Computed lattice parameter c, mean nearest-neighbour distance and density of states near the Fermi level for crystals of the WC type

Calculated values of lattice parameter c, mean nearest-neighbour distance and density of states near the Fermi level for 13 crystals of the WC type are collected in the table. The calculations used LDA in ABINIT 10.8.3. The mean atomic mass needs no calculation of the crystal, since the formula fixes it.

```
crystal,mean atomic mass (u),c (Å),mean nearest-neighbour distance (Å),DOS within 0.2 eV of the Fermi level (states/eV per atom)
TaN,97,2.84,2.1968,0.04
NbN,53,2.84,2.2045,0.12
WC,98,2.81,2.1782,0.15
TaP,106,3.29,2.4996,0.15
MoC,54,2.79,2.1712,0.21
NbP,62,3.30,2.5105,0.27
CrC,32,2.59,2.0060,0.30
WSi,106,3.47,2.4904,0.32
WP,107,3.17,2.4318,0.37
MoP,63,3.16,2.4261,0.38
WN,99,2.85,2.1673,0.48
NbC,52,2.84,2.2468,0.79
WB,97,2.97,2.2517,0.83
```

Looking at the mean nearest-neighbour distance alone, the range runs from 2.0060 Å for CrC to 2.5105 Å for NbP. Crystals with a larger mean nearest-neighbour distance mostly have a larger lattice parameter c as well, though not without exceptions. Compare TaN with WN: TaN has the larger mean nearest-neighbour distance, 2.1968 Å against 2.1673 Å, and still its lattice parameter c (2.84 Å) is smaller than that of WN (2.85 Å). Step by step down the group, the mean nearest-neighbour distance goes up: CrC 2.0060 Å, MoC 2.1712 Å, WC 2.1782 Å.